Values of surface energy, mean nearest-neighbour distance and density of states near the Fermi level for 9 films with (001) faces are given below. They were calculated with CP2K 2026.2 at the LDA level.

```
crystal         crystal structure    film  surface energy (J/m²)  mean nearest-neighbour distance (Å)  DOS within 0.2 eV of the Fermi level (states/eV per atom)
CdO(001)                rock salt   9.4 Å                   0.85                               2.3285                                                      0.174
TiN(001)                rock salt  10.5 Å                   1.75                               2.0433                                                      0.396
NiSi(001)                   P2_13   4.5 Å                   1.29                               2.2438                                                      0.405
In2Ni3Bi2(001)               C2/m  15.4 Å                   0.95                               2.5679                                                      0.593
CuSe2(001)                   Pa-3   9.1 Å                   0.39                               2.3976                                                      0.645
Mo2C(001)                    Pbcn   7.8 Å                   3.83                               2.0486                                                      0.731
TiCu2(001)                   Cmcm   6.5 Å                   2.00                               2.5253                                                      0.892
CoB(001)                     Pnma   3.9 Å                   3.72                               1.8406                                                      1.094
VNi2(001)                    Immm  11.3 Å                   3.41                               2.4432                                                      1.167
```

The density of states near the Fermi level ranges from 0.174 states/eV per atom for CdO(001) to 1.167 states/eV per atom for VNi2(001). A higher density of states near the Fermi level tends to go with a higher surface energy. This is a tendency, not a strict rule. An exception: CuSe2(001) has a higher density of states near the Fermi level than TiN(001) (0.645 states/eV per atom against 0.396 states/eV per atom), yet its surface energy of 0.39 J/m² is lower than the 1.75 J/m² of TiN(001). The same happens for VNi2(001) and Mo2C(001). Of the two, VNi2(001) has the higher density of states near the Fermi level (1.167 states/eV per atom vs. 0.731 states/eV per atom). Its surface energy is still lower (3.41 J/m² vs. 3.83 J/m²).